Results for crystals that contain zirconium: elastic constant C33 and longitudinal speed of sound

Entries: 8 crystals that contain zirconium. Columns: elastic constant C33 and longitudinal speed of sound, as calculated with CHGNet 0.3.0 in the chgnet package.

```
crystal	C33 (GPa)	longitudinal speed of sound (km/s)
ZrHfGeO6 (P3m1)	302.58	6.6
Sr3Zr2HfO9 (P4/mmm)	299.33	6.6
Sr2ZrMnO6 (P4/mmm)	276.24	6.5
KZr2BiO6 (P4/mmm)	304.83	6.1
ZrTiCoNiO6 (R3)	144.28	5.7
BaZrFe2O6 (R3)	128.03	5.3
Ba2ZrO4 (I4/mmm)	157.77	5.2
ZrFe2PbO6 (R3)	129.12	4.8
```

Crystals with a higher elastic constant C33 mostly have a higher longitudinal speed of sound. Not every pair follows this. For KZr2BiO6 the elastic constant C33 is 304.83 GPa, for Sr3Zr2HfO9 it is 299.33 GPa, yet the longitudinal speed of sound of KZr2BiO6, at 6.1 km/s, is lower than the 6.6 km/s of Sr3Zr2HfO9.

Caveat: the calculations say nothing on whether all these crystals can be made, and some are paper crystals only.